This table summarizes lattice parameter b and mean nearest-neighbour distance of 6 crystals of space group Pnma that contain iodine, as computed at the PET-MAD-S 1.6 level with UPET. The formula alone determines the mean atomic mass listed in the table.

| crystal | b (Å) | mean nearest-neighbour distance (Å) | mean atomic mass (u) |
|---|---|---|---|
| SrI2 | 4.9658 | 3.33 | 113.8 |
| RbBaI3 | 5.1915 | 3.50 | 120.7 |
| BiSI | 4.2004 | 2.80 | 122.6 |
| BiSeI | 4.2610 | 2.89 | 138.3 |
| CsPbI3 | 4.8489 | 3.34 | 144.2 |
| TlPbI3 | 4.6828 | 3.26 | 158.5 |

A larger lattice parameter b mostly goes with a larger mean nearest-neighbour distance, though not in every case. An exception is SrI2, whose lattice parameter b of 4.9658 Å exceeds that of CsPbI3 (4.8489 Å), yet whose mean nearest-neighbour distance (3.33 Å) is smaller than that of CsPbI3 (3.34 Å). With 5.1915 Å, the lattice parameter b of RbBaI3 is the largest in the set. At the other end, BiSI has 4.2004 Å.